### Notes on mean nearest-neighbour distance and bulk modulus of crystals that contain tellurium

I ran MACE-MPA-0+D3(BJ) calculations in MACE for 10 crystals that contain tellurium and collected their mean nearest-neighbour distance and bulk modulus in the table below.

| crystal | structure | mean nearest-neighbour distance (Å) | bulk modulus (GPa) |
|---|---|---|---|
| Mo4Te2SeS5 | Cm | 2.471 | 56 |
| W2TeSe2S | Cm | 2.510 | 74 |
| MgCu2GeTe4 | I-4 | 2.591 | 48 |
| Cu2HgSiTe4 | I-42m | 2.591 | 53 |
| SiBiTe3 | P-31m | 2.607 | 32 |
| ZrSiTe | P4/nmm | 2.781 | 106 |
| Bi2TeSeS | Pm | 2.888 | 31 |
| Bi2Sb2Te3Se3 | Cm | 2.923 | 31 |
| Bi4Te4SeS | C2/m | 3.032 | 36 |
| K2LaLuTe4 | C2/m | 3.167 | 27 |

ZrSiTe has the highest bulk modulus in the table, 106 GPa, and K2LaLuTe4 has the lowest bulk modulus, 27 GPa. As a rule in this table, a larger mean nearest-neighbour distance goes together with a lower bulk modulus. An exception is ZrSiTe: its mean nearest-neighbour distance is larger than that of MgCu2GeTe4 (2.781 Å against 2.591 Å), yet its bulk modulus is higher (106 GPa against 48 GPa). Bi4Te4SeS and Bi2TeSeS also go against the trend: Bi4Te4SeS has the larger mean nearest-neighbour distance (3.032 Å against 2.888 Å), yet its bulk modulus is higher, 36 GPa against 31 GPa for Bi2TeSeS. The 4 crystals that contain bismuth have a mean bulk modulus of 32 GPa, the others one of 61 GPa.